**Computed maximum atomic spin moment and gap between filled and empty levels of point defects in crystals that contain oxygen**

The table below gives the maximum atomic spin moment and gap between filled and empty levels of 7 point defects in crystals that contain oxygen, all calculated with PBE+U in SIESTA. The crystal structures had been relaxed with PBE before these calculations.

| crystal | crystal structure | defect | max. spin moment of an atom (μB) | gap between filled and empty levels (eV) |
|---|---|---|---|---|
| LiSiNO | Pca2_1 | Mn-doped, cell of 32 atoms | 4.1 | 0.6 |
| VCr2AlO6 | R3 | Sn-doped, cell of 40 atoms | 3.1 | 0.4 |
| K2TaNbO6 | Fm-3m | Ru-doped, cell of 40 atoms | 1.7 | 0.3 |
| K3NaCr2O8 | P-3m1 | Cr vacancy, cell of 27 atoms | 1.6 | 1.8 |
| SrCu3Sn4O12 | Im-3 | Ag-doped, cell of 40 atoms | 0.7 | 0.0 |
| ZnBeO2 | I-42d | Au-doped, cell of 32 atoms | 0.3 | 0.2 |
| PbTiO3 | P4mm | 25% Sb | 0.3 | 0.2 |

Of the crystals in the table, the Cr vacancy in K3NaCr2O8 has the largest gap between filled and empty levels, 1.8 eV, and Ag-doped SrCu3Sn4O12 the smallest gap between filled and empty levels, 0.0 eV. As a tendency, a larger maximum atomic spin moment goes with a larger gap between filled and empty levels. An exception is Sn-doped VCr2AlO6: its maximum atomic spin moment is larger than that of the Cr vacancy in K3NaCr2O8 (3.1 μB against 1.6 μB), yet its gap between filled and empty levels is smaller (0.4 eV against 1.8 eV).